Each row of the table corresponds to one of 9 films with (10-10) faces and gives its minimum direct gap and electron affinity. The values were calculated with PBEsol using SIESTA. Structural relaxation was done in a separate, earlier step with PBE, and the values here were computed on the resulting structures.

```
crystal             crystal structure                    film  minimum direct gap (eV)  electron affinity (eV)
BN(10-10)                    wurtzite                   6.6 Å                    4.495                   1.413
Y2Sc4Al3N9(10-10)                   –   8 Å, Y at the surface                    0.508                   2.432
Lu2Sc4Al3N9(10-10)                  –  8 Å, Lu at the surface                    0.610                   2.786
Sc2AlN3(10-10)                      –  8 Å, Sc at the surface                    0.789                   2.999
NbGaC2(10-10)                  P6_3mc                  11.9 Å                    0.324                   3.122
CdTe(10-10)                    P3_221                  13.3 Å                    1.132                   3.316
ScAl3O6(10-10)                  P-3m1                   5.4 Å                    3.025                   3.527
ScAlN2(10-10)                    R-3m                   5.3 Å                    0.751                   3.725
Sn2PbS3(10-10)                  P-3m1                   7.2 Å                    0.577                   4.380
```

The electron affinities do not follow the minimum direct gaps in any clear way across this set. The electron affinity ranges from 1.413 eV for BN(10-10) up to 4.380 eV for Sn2PbS3(10-10).